Below are 8 crystals that contain phosphorus with their longitudinal speed of sound, minimum optical phonon frequency and maximum zone-centre phonon frequency without LO shift. All values were calculated in tblite at the GFN1-xTB level.

| crystal | structure | longitudinal speed of sound (km/s) | min. optical phonon at Γ (cm⁻¹) | max. phonon at Γ, no LO shift (cm⁻¹) |
|---|---|---|---|---|
| Al4AsP3 | P-43m | 6.63 | 97 | 379.89 |
| Al2AsP | Pm | 6.05 | 52 | 410.64 |
| Al2InP3 | I-4m2 | 5.98 | 71 | 376.80 |
| AlInP2 | P3m1 | 5.49 | 54 | 371.81 |
| Al3Ga3As4P2 | Cm | 5.15 | 51 | 386.49 |
| AlGa3In2P6 | Cm | 4.61 | 42 | 341.78 |
| In3AsP2 | C222 | 4.29 | 39 | 337.29 |
| In5As4P | I-4 | 3.76 | 40 | 325.54 |

- Of all entries, Al4AsP3 shows the highest longitudinal speed of sound (6.63 km/s) and In5As4P the lowest (3.76 km/s).
- The minimum optical phonon frequency broadly follows the longitudinal speed of sound: a higher longitudinal speed of sound usually comes with a higher minimum optical phonon frequency.
- Against the trend, Al2AsP has a minimum optical phonon frequency of 52 cm⁻¹, lower than the 71 cm⁻¹ of Al2InP3, even though its longitudinal speed of sound of 6.05 km/s is higher than the 5.98 km/s of Al2InP3.